Below are 13 single layers with their mean nearest-neighbour distance and minimum direct gap, all calculated with PBEsol using the unnamed plane-wave code.

```
crystal       mean nearest-neighbour distance (Å)  minimum direct gap (eV)
ZnGeSn2O4                                    2.01                    2.558
Ga5SbSe9                                     2.48                    1.171
Sn3SeS5                                      2.58                    1.108
Sn2SeS                                       2.63                    1.062
ZrSe2                                        2.67                    1.062
WTe2                                         2.71                    1.207
GaSb3Te5Se                                   2.82                    0.567
HfTe2I2                                      2.83                    1.099
In2Bi2Te5Se                                  2.92                    0.595
Ge3BiSb5Te12                                 2.96                    0.917
Sb2Te3                                       3.01                    0.942
Sn3BiSb5Te12                                 3.04                    0.809
Pb3BiSb5Te12                                 3.06                    1.021
```

Where the mean nearest-neighbour distance is larger, the minimum direct gap tends to be smaller. The tendency does not hold for Pb3BiSb5Te12 against GaSb3Te5Se. With a mean nearest-neighbour distance of 3.06 Å against 2.82 Å, Pb3BiSb5Te12 still has a minimum direct gap of 1.021 eV, which is larger than the 0.567 eV of GaSb3Te5Se.